We calculated the ionisation energy and electron affinity of 14 films that contain phosphorus with PBE+D3, using CP2K, and the results are listed below. All structures used here were first relaxed with PBE.

| crystal | crystal structure | film | ionisation energy (eV) | electron affinity (eV) |
|---|---|---|---|---|
| K3P(10-11) | P6_3/mmc | 8.9 Å | 2.2 | 2.13 |
| Li3P(11-20) | P6_3/mmc | 6.3 Å | 4.2 | 3.27 |
| CaGa2P2(11-20) | P6_3/mmc | 7.7 Å | 3.7 | 3.56 |
| Ga4SbAsP2(11-20) | R3m | 8.1 Å | 4.9 | 3.84 |
| Ga5SbAs2P2(11-20) | R3m | 8.1 Å | 5.0 | 3.95 |
| Ga2In3P5(100) | I-4m2 | 8.2 Å | 5.3 | 3.97 |
| GaInAsP(010) | Cm | 10.3 Å | 5.2 | 4.09 |
| AgPS3(110) | C2/m | 5.7 Å | 5.7 | 4.17 |
| GaP(11-20) | wurtzite | 5.8 Å | 5.7 | 4.50 |
| GaIn4As3P2(100) | Imm2 | 6.4 Å | 5.0 | 4.54 |
| In2PN(11-20) | P3m1 | 5.8 Å | 5.3 | 4.70 |
| ZnSiAsP(11-20) | R3m | 5.8 Å | 5.0 | 4.93 |
| AgP2(001) | P2_1/c | 10.9 Å | 5.2 | 5.11 |
| Al4AsP3(11-20) | R3m | 5.9 Å | 5.6 | 5.28 |

- If you compare pairs of crystals, the one with the larger electron affinity mostly also has the higher ionisation energy.
- Compare AgP2(001) with AgPS3(110): AgP2(001) has a larger electron affinity (5.11 eV versus 4.17 eV), and still its ionisation energy of 5.2 eV is lower than the 5.7 eV of AgPS3(110).
- Another exception is ZnSiAsP(11-20): it has a larger electron affinity than Ga2In3P5(100) (4.93 eV versus 3.97 eV), but its ionisation energy is lower (5.0 eV versus 5.3 eV).